The maximum gap near the Fermi level and maximum atomic spin moment reported here for 9 point defects in crystals that contain silicon are calculated values. They were obtained with VASP, using PBE+D3(BJ). All calculations were performed on structures previously relaxed with PBEsol.

| crystal | crystal structure | defect | max. gap near the Fermi level (eV) | max. spin moment of an atom (μB) |
|---|---|---|---|---|
| Si2GeN4 | I-42d | Al-doped, cell of 28 atoms | 3.115 | 0.1 |
| SiGeN2O | Cm | 16.7% Al | 3.215 | 0.2 |
| Si3N4 | P31c | C-doped, cell of 28 atoms | 3.546 | 0.4 |
| SiBi12O20 | I23 | N-doped, cell of 33 atoms | 2.059 | 0.4 |
| Si3GeO8 | P-4 | As-doped, cell of 24 atoms | 1.714 | 0.4 |
| Si3CO8 | C2 | H interstitial, cell of 25 atoms | 2.861 | 0.4 |
| Si3Ge3N8 | C2 | Ge vacancy (site 1 of 2), cell of 27 atoms | 2.270 | 0.5 |
| SiGeO4 | Cmmm | N-doped, cell of 24 atoms | 2.226 | 0.5 |
| SiO2 | P3_221 | 5.56% N | 4.073 | 0.5 |

A systematic dependence of the maximum gap near the Fermi level on the maximum atomic spin moment cannot be identified from these data.